**Results for crystals of space group Fmm2: density of states near the Fermi level and lattice parameter b**

Below are density of states near the Fermi level and lattice parameter b for 8 crystals of space group Fmm2. These are calculated values, obtained with HSE06 in the unnamed plane-wave code.

```
crystal     DOS within 0.2 eV of the Fermi level (states/eV per atom)  b (Å)
Ta3MoSi2                                                         0.57  8.596
Ta3WSi2                                                          0.51  8.597
TiTa3Si2                                                         0.46  8.719
HfTa3Si2                                                         0.44  8.892
ZrTa2NbSi2                                                       0.49  8.913
ZrTa3Si2                                                         0.45  8.916
Co2Sn3Pb                                                         0.34  9.016
AlCu2Sn3                                                         0.29  9.355
```

For Ta3MoSi2 the density of states near the Fermi level is 0.57 states/eV per atom, the highest value here. For AlCu2Sn3 it is 0.29 states/eV per atom, the lowest value. The lattice parameter b and the density of states near the Fermi level tend to move in opposite directions in this table. An exception: ZrTa2NbSi2 has a larger lattice parameter b than TiTa3Si2 (8.913 Å against 8.719 Å), yet its density of states near the Fermi level of 0.49 states/eV per atom is higher than the 0.46 states/eV per atom of TiTa3Si2. The density of states near the Fermi level drops at each step down the group in the series TiTa3Si2 0.46 states/eV per atom, ZrTa3Si2 0.45 states/eV per atom, HfTa3Si2 0.44 states/eV per atom.